For 8 crystals of three elements, the table reports the density of states at the Fermi level and Fermi velocity. These are calculated values: VASP 6.6.1 was used with LAK throughout. All crystal structures in this set come from an earlier relaxation with PBE. The mean atomic mass in the table is not a result of the calculations. It follows directly from the chemical formula.

| crystal | structure | mean atomic mass (u) | DOS at the Fermi level (states/eV per atom) | mean Fermi velocity (×10⁵ m/s) |
|---|---|---|---|---|
| TiWN2 | P3m1 | 64.9 | 0.54 | 3.176 |
| AgHgPd2 | C2/m | 130.3 | 0.45 | 5.931 |
| MnWSb2 | P-3m1 | 120.6 | 1.39 | 2.078 |
| TiVSi2 | Cmmm | 38.7 | 0.58 | 3.880 |
| WMoSb2 | P-3m1 | 130.8 | 0.46 | 3.842 |
| VMoSi2 | Cmmm | 50.8 | 0.68 | 5.315 |
| AgAuPd2 | C2/m | 129.4 | 0.50 | 5.508 |
| VWSb2 | P-3m1 | 119.6 | 1.14 | 2.291 |

Of all crystals in the table, MnWSb2 has the highest density of states at the Fermi level (1.39 states/eV per atom) and AgHgPd2 the lowest (0.45 states/eV per atom). Looking at the Fermi velocity and the density of states at the Fermi level side by side, one tends to fall as the other rises. Not every pair follows the trend. VMoSi2, whose Fermi velocity is higher than that of TiWN2 (5.315 ×10⁵ m/s versus 3.176 ×10⁵ m/s), has a density of states at the Fermi level of 0.68 states/eV per atom, which is higher than the 0.54 states/eV per atom found for TiWN2. Among the crystals, 3 contain antimony. Their mean density of states at the Fermi level is 1.00 states/eV per atom, compared with 0.55 states/eV per atom for the others.